Computed defect formation energy and outward shift of the neighbours for point defects in crystals that contain antimony

The entries in the table are the defect formation energy and outward shift of the neighbours of 13 point defects in crystals that contain antimony, computed with PET-OMat-S in UPET.

```
crystal      crystal structure                                                    defect  defect formation energy (eV)  mean outward shift of neighbours (Å)
GaBSbN                    P3m1                              Ga vacancy, cell of 35 atoms                          −0.2                                 0.418
AlInSbAs                  P3m1        Sb-on-As antisite (next to 4 In), cell of 36 atoms                           0.4                                 0.133
InSb                     I-4m2                              In vacancy, cell of 31 atoms                           0.7                                −0.014
Li3SbTe4                 P-43m                              Sb vacancy, cell of 31 atoms                           0.7                                −0.668
Na2Ti2Sb2O              I4/mmm                              Na vacancy, cell of 34 atoms                           0.7                                −0.020
Bi3SbTe6                     –  Te-on-Bi antisite (site 1 of 3), sheet, cell of 20 atoms                           1.1                                −0.004
In3Sb2As                  P3m1        Sb-on-In antisite (next to 4 Sb), cell of 24 atoms                           1.1                                 0.098
Ga2In4SbAs5               P3m1        Sb-on-Ga antisite (next to 4 As), cell of 36 atoms                           1.2                                 0.211
Ga3SbP2                  I-4m2                        Ga-on-P antisite, cell of 30 atoms                           1.7                                 0.044
GaInSb2                    R3m                              Ga vacancy, cell of 27 atoms                           1.9                                −0.279
Al2SbAs                    R3m      Al vacancy (next to 1 As and 3 Sb), cell of 27 atoms                           2.3                                −0.357
Al4SbAs2P                   Pm                As vacancy (site 2 of 2), cell of 31 atoms                           3.0                                −0.122
NaSbO3                   Fd-3m                              Sb vacancy, cell of 39 atoms                          13.0                                 0.293
```

The largest outward shift of the neighbours in the table belongs to the Ga vacancy in GaBSbN (0.418 Å), the smallest to the Sb vacancy in Li3SbTe4 (−0.668 Å). Knowing the defect formation energy of a crystal in this table tells us little about its outward shift of the neighbours.

The defects considered here are neutral, and their energies refer to atoms exchanged with the pure elements.